### Crystals with the Heusler structure: elastic constant C44 and volume per atom

This update covers 20 crystals with the Heusler structure, with the elastic constant C44 and volume per atom of each calculated with MACE-MPA-0 in MACE 0.3.16.

```
crystal,C44 (GPa),volume per atom (Å³)
Li2LaAl,32,21.0
FeNi2Pt,107,12.7
ZrGaCo2,104,13.9
GaCo2Re,109,12.5
TmInAu2,35,21.0
TiTaMo2,24,16.5
MnCo2Sb,97,13.5
MnAlFe2,141,11.6
ZrNbMo2,4,17.9
Ta2CoW,82,15.7
CoAg2Bi,10,19.5
Zn2CuAu,51,14.7
AlCo2Ru,110,12.5
AlNi2Mo,78,12.9
AlCo2Mo,89,12.5
FePd2Ir,99,15.0
Mg2MnIn,30,20.0
Al2FeCo,149,11.6
Ni2CuSn,91,13.3
MnNi2Ge,80,12.3
```

Of the crystals in the table, Al2FeCo has the highest elastic constant C44, at 149 GPa, and ZrNbMo2 the lowest, at 4 GPa. As a rough rule here, the higher the elastic constant C44, the smaller the volume per atom. ZrGaCo2 and MnNi2Ge go against this. The elastic constant C44 of ZrGaCo2 is higher (104 GPa versus 80 GPa), but its volume per atom, 13.9 Å³, is larger than the 12.3 Å³ of MnNi2Ge. If we take only the 4 crystals that contain iron, their mean elastic constant C44 is 124 GPa, while the rest of the table averages 64 GPa.